Table of effective electron mass and volume per atom for crystals of space group C2/m

The table holds calculated effective electron mass and volume per atom. It covers 12 crystals of space group C2/m. The method is LDA, and the program is SIESTA 5.4.2. The mean atomic mass follows directly from the formula of each crystal.

| crystal | mean atomic mass (u) | electron mass (mₑ) | volume per atom (Å³) |
|---|---|---|---|
| Mg2ZnC3N6 | 20 | 0.91 | 10.4 |
| Al2O3 | 20 | 0.41 | 9.1 |
| Na3Li3Br2Cl4 | 33 | 0.37 | 19.4 |
| NbGaO4 | 38 | 1.57 | 12.3 |
| YAl2InN4 | 39 | 0.48 | 10.7 |
| YNbO4 | 41 | 1.20 | 14.8 |
| Zn2GeSnO6 | 42 | 0.22 | 11.2 |
| ZnSnO3 | 46 | 0.22 | 12.5 |
| Hf2Zn2GeO8 | 53 | 0.41 | 11.4 |
| Sr2HfSnO6 | 57 | 0.48 | 13.1 |
| GaCuBr4 | 75 | 0.89 | 23.5 |
| W2TeS3 | 99 | 0.52 | 18.8 |

- In this table, volume per atom and effective electron mass show no clear relation.
- NbGaO4 and ZnSnO3 share almost the same volume per atom: 12.3 Å³ against 12.5 Å³. Their effective electron mass differs clearly: 1.57 mₑ against 0.22 mₑ.
- For the 3 crystals that contain tin, the effective electron mass averages 0.31 mₑ. For all others it averages 0.75 mₑ.

LDA usually gives volumes slightly smaller than measured. Densities are therefore slightly too high.